Calculations with r2SCAN+rVV10 in VASP give the density of states near the Fermi level and work function of the 9 films with (11-20) faces shown in the table. These calculations start from structures relaxed with r2SCAN.

```
crystal         crystal structure    film  DOS within 0.2 eV of the Fermi level (states/eV per atom)  work function (eV)
Y2C(11-20)                   R-3m   5.3 Å                                                        0.9                 3.1
MgZr(11-20)                  R-3m  10.6 Å                                                        0.9                 3.5
ZrTi2(11-20)                P-6m2  11.7 Å                                                        1.4                 4.4
AgAu(11-20)               WC type   5.7 Å                                                        0.3                 4.6
MoSiC2(11-20)                P3m1   9.3 Å                                                        0.3                 4.6
TaN(11-20)                WC type   7.3 Å                                                        0.5                 4.6
PtRu(11-20)               WC type   5.5 Å                                                        1.6                 5.0
MoB2(11-20)                P6/mmm  10.6 Å                                                        0.5                 5.4
ZnCuTe2(11-20)               P3m1   6.2 Å                                                        0.7                 5.5
```

Reading down the work function column, the largest value is that of ZnCuTe2(11-20), 5.5 eV, and the smallest value is that of Y2C(11-20), 3.1 eV. Within this set, the density of states near the Fermi level does not follow the work function in any clear way.